### A look at densities of states near the Fermi level in crystals that contain zirconium

Calculations with RPBE, run in SIESTA 5.4.2, supplied the densities of states near the Fermi level of the 13 crystals that contain zirconium collected in the table below. The crystal structures used here had previously been brought to equilibrium with PBE. One column stands apart: the mean atomic mass is read off the formula, not obtained from the calculations.

```
crystal	mean atomic mass (u)	DOS within 0.2 eV of the Fermi level (states/eV per atom)
Zr4Hf3Sn (Pmm2)	127	0.956
Cs2ZrAsP (Immm)	93	1.146
Zr3Ga2 (P4/mbm)	83	1.109
Zr2HfTaSi4 (Pmmm)	82	0.507
Zr2CoP (P2_1/m)	68	0.828
ZrFe2 (cubic Laves)	68	0.670
Zr2CN (C2/m)	52	0.261
ZrTiSi2 (Pmc2_1)	49	0.302
ZrTiSi2 (Pmn2_1)	49	0.297
ZrTi3TaN5 (I4mm)	49	0.400
ZrTi3NbN5 (I4mm)	40	0.408
ZrTi2C3 (P-3m1)	37	0.151
ZrTi3VN5 (I4mm)	36	0.517
```

ZrTi2C3 has the lowest density of states near the Fermi level in the table (0.151 states/eV per atom), and Cs2ZrAsP the highest (1.146 states/eV per atom). As a rule, crystals with a higher density of states near the Fermi level here also have a higher mean atomic mass, though the pattern is not without exceptions. The trend does not always hold. ZrTi3VN5 has a higher density of states near the Fermi level than Zr2CN (0.517 states/eV per atom against 0.261 states/eV per atom), yet its mean atomic mass is lower: 36 u compared with 52 u. Averaged over the 6 crystals that contain titanium, the density of states near the Fermi level comes to 0.346 states/eV per atom. The remaining crystals average 0.782 states/eV per atom. Although Zr2HfTaSi4 and ZrTi3VN5 share almost the same density of states near the Fermi level, namely 0.507 states/eV per atom and 0.517 states/eV per atom, they differ markedly in mean atomic mass, with 82 u and 36 u.